# Table of formation energy, density and volume per atom for crystals that contain hafnium

For 10 crystals that contain hafnium, the formation energy, density and volume per atom were computed with PBE+D3(BJ) using VASP, and the results are collected in the following table. Unlike the other columns, the mean atomic mass is obtained directly from the composition.

```
crystal      structure  formation energy (eV/atom)  mean atomic mass (u)  density (g/cm³)  volume per atom (Å³)
ZrHfBr8             P2                       -1.64                 90.89            4.689                32.189
ZrHfTiTe6           R3                       -0.79                120.35            7.293                27.404
ZrHfNbTe6           Cm                       -0.69                125.36            7.704                27.021
ZrHf4Se10        P-3m1                       -1.34                106.33            7.275                24.268
ZrHfCl6           P312                       -1.79                 60.30            4.201                23.834
HfSeS             C2/m                       -1.51                 96.51            6.987                22.937
Hf3Ta2Se8S2         Cm                       -1.17                106.22            7.902                22.319
HfMo3S8          P-6m2                       -1.07                 60.24            5.502                18.180
HfTaSi2O8         C2/m                       -2.80                 45.30            6.108                12.316
HfTiGe2O8         Pmm2                       -2.34                 41.63            6.183                11.182
```

Of the crystals listed, ZrHfNbTe6 has the highest formation energy, -0.69 eV/atom, and HfTaSi2O8 has the lowest formation energy, -2.80 eV/atom. When the crystals are compared in pairs, the one with the higher formation energy usually also has the higher mean atomic mass. Compare HfMo3S8 and HfSeS: the formation energy is higher for HfMo3S8 (-1.07 eV/atom against -1.51 eV/atom), whereas the mean atomic mass of HfMo3S8 is lower (60.24 u against 96.51 u). This does not follow the tendency.